### Densities of states near the Fermi level across crystals of space group P2/m that contain selenium

The numbers below are calculated, not measured. They give densities of states near the Fermi level for 8 crystals of space group P2/m that contain selenium, from PBE runs in GPAW. All crystal structures come from an earlier relaxation with rev-vdW-DF2. I didn't calculate the mean atomic mass. It's taken from the formula of each crystal.

```
crystal     DOS within 0.2 eV of the Fermi level (states/eV per atom)  mean atomic mass (u)
NbPtTe2Se2                                                        0.7                 116.9
PtWSe4                                                            0.5                 115.8
HfPdSe4                                                           0.3                 100.1
NbReTe2Se2                                                        0.4                 115.4
MoSnSe4                                                           0.6                  88.4
NbFeTe2Se2                                                        0.7                  93.6
NbFeSe2S2                                                         0.5                  61.8
WSnSe4                                                            0.4                 103.1
```

Sorting by density of states near the Fermi level doesn't put the mean atomic masses in any clear order. Group the crystals by whether they contain tellurium. The 3 that do have a mean density of states near the Fermi level of 0.6 states/eV per atom. The others come to 0.5 states/eV per atom.